# Survey of mean nearest-neighbour distance and density across crystals of space group C2/c

For 10 crystals of space group C2/c, the mean nearest-neighbour distance and density were calculated with MACE-MPA-0 using MACE, and the results are collected in the table below.

\begin{tabular}{lrr}
\hline
crystal & mean nearest-neighbour distance (Å) & density (g/cm³) \\
\hline
Y2C2N4O & 1.61 & 4.01 \\
Pb3Te2Se & 3.17 & 7.85 \\
CoNiRuGe6 & 2.47 & 7.51 \\
PdP2 & 2.27 & 5.45 \\
MoP4 & 2.23 & 4.58 \\
Li2PbO2 & 1.95 & 5.58 \\
La2SO6 & 1.89 & 5.37 \\
NaInSi2O6 & 1.76 & 3.97 \\
SiGe & 2.39 & 3.85 \\
PdSb2 & 2.64 & 7.46 \\
\hline
\end{tabular}

Taken as a whole, the table suggests that a larger mean nearest-neighbour distance usually accompanies a higher density. An exception is La2SO6 compared with SiGe: although the density of La2SO6 is higher (5.37 g/cm³ against 3.85 g/cm³), its mean nearest-neighbour distance is smaller (1.89 Å against 2.39 Å). The largest mean nearest-neighbour distance in the table belongs to Pb3Te2Se (3.17 Å). The smallest mean nearest-neighbour distance belongs to Y2C2N4O (1.61 Å).